# Table: formation energy and band gap, crystals of space group Cm that contain selenium

Table of formation energy and band gap, calculated with PBEsol in Quantum ESPRESSO 7.5, covering 11 crystals of space group Cm that contain selenium. Mean atomic masses were taken from the formulae and are not outputs of the runs.

```
crystal       formation energy (eV/atom)  mean atomic mass (u)  band gap (eV)
MgZn3Se2S2                       -0.8487                    55          1.510
Pt4Se3S5                         -0.4090                    98          0.817
Cd2SeS                           -0.5868                    84          0.708
Cd5PbSe4S2                       -0.5125                    96          0.686
ZnCd3Se4                         -0.5682                    90          0.567
Mg4GeSnSe4O4                     -1.4165                    48          0.434
NbVWSe8                          -0.1694                    87          0.000
KLiAg6Se4                        -0.3296                    84          0.000
Zr5Se3S                          -1.2749                    81          0.000
TiNb2VSe8                        -0.6364                    76          0.000
TaNbSe5                          -0.3690                    96          0.000
```

In this table the band gap and the formation energy show no clear relation.